For 12 crystals of three elements we calculated the elastic constant C13, elastic constant C33, Debye temperature and longitudinal speed of sound with PBEsol in VASP 6.6.1. The values are set out in the following table.

| crystal | structure | C13 (GPa) | C33 (GPa) | elastic Debye temperature (K) | longitudinal speed of sound (km/s) |
|---|---|---|---|---|---|
| BBiO4 | I-4 | 23.0 | 28.14 | 199.7 | 2.76 |
| YGaO3 | P3m1 | 66.3 | 76.06 | 402.2 | 5.29 |
| K2NiO2 | I4/mmm | 20.1 | 85.90 | 290.7 | 4.30 |
| Sn6SeS5 | P-3m1 | 47.8 | 85.92 | 281.4 | 4.37 |
| Bi2TeO2 | I4/mmm | 49.8 | 104.23 | 244.6 | 3.70 |
| Ge2SeS | R-3m | 46.2 | 113.19 | 377.0 | 5.12 |
| InBSb2 | P3m1 | 45.2 | 133.82 | 214.6 | 3.76 |
| CaNi2As2 | I4/mmm | 72.4 | 155.98 | 349.6 | 4.99 |
| Al2CuPt | P4/mmm | 158.6 | 184.29 | 320.8 | 4.96 |
| ScH2F | P4/mmm | 8.6 | 283.81 | 514.9 | 7.15 |
| PdMoSi2 | P4/mmm | 139.0 | 318.55 | 302.1 | 5.63 |
| TaMoN | R3m | 248.8 | 463.51 | 366.6 | 5.66 |

There is a general tendency for the Debye temperature to be higher where the longitudinal speed of sound is higher. PdMoSi2 and Ge2SeS are an exception: the longitudinal speed of sound of PdMoSi2 is higher (5.63 km/s against 5.12 km/s), but its Debye temperature of 302.1 K is lower than that of Ge2SeS (377.0 K). Of the crystals listed, ScH2F has the highest Debye temperature (514.9 K) and BBiO4 the lowest (199.7 K).